### A survey of refractive index at 589 nm, onset of strong absorption and extinction coefficient at 193 nm in crystals of three elements

Below, 14 crystals of three elements are compared by their refractive index at 589 nm, onset of strong absorption and extinction coefficient at 193 nm, each calculated with mBJ as implemented in VASP 6.6.1. Before these calculations, all structures were relaxed with HSE06.

```
crystal          structure  refractive index at 589 nm  onset of absorption above 10 per μm (eV)  extinction coefficient at 193 nm
LaYO3     cubic perovskite                       2.714                                      2.20                             1.317
LaInO3    cubic perovskite                       2.283                                      2.81                             1.460
TiSnO3                P4mm                       2.544                                      2.81                             1.505
TiGeO3    cubic perovskite                       2.900                                      3.61                             2.272
GeSnO3    cubic perovskite                       2.480                                      3.87                             1.954
PbTiO3                P4mm                       2.350                                      3.94                             1.337
Mg3ZnSe4             P-43m                       2.160                                      4.38                             1.622
LaAlO3    cubic perovskite                       2.084                                      4.42                             0.384
SrSnO3              I4/mcm                       1.841                                      5.19                             0.215
ZnSiN2              Pna2_1                       2.061                                      5.93                             0.302
Mg5CdO6              P-6m2                       1.599                                      6.36                             0.164
CaHF          half-Heusler                       1.502                                      7.40                             0.000
SiGeO4                 I-4                       1.405                                      8.71                             0.000
MgSiO3                 R-3                       1.616                                      8.98                             0.000
```

- In this set the refractive index at 589 nm and the onset of strong absorption pull in opposite directions: where the refractive index at 589 nm is higher, the onset of strong absorption is mostly lower.
- GeSnO3 does not fit this tendency: its refractive index at 589 nm is higher than that of LaInO3 (2.480 against 2.283), yet its onset of strong absorption is higher (3.87 eV against 2.81 eV).
- The highest onset of strong absorption in the table belongs to MgSiO3 (8.98 eV), and the lowest to LaYO3 (2.20 eV).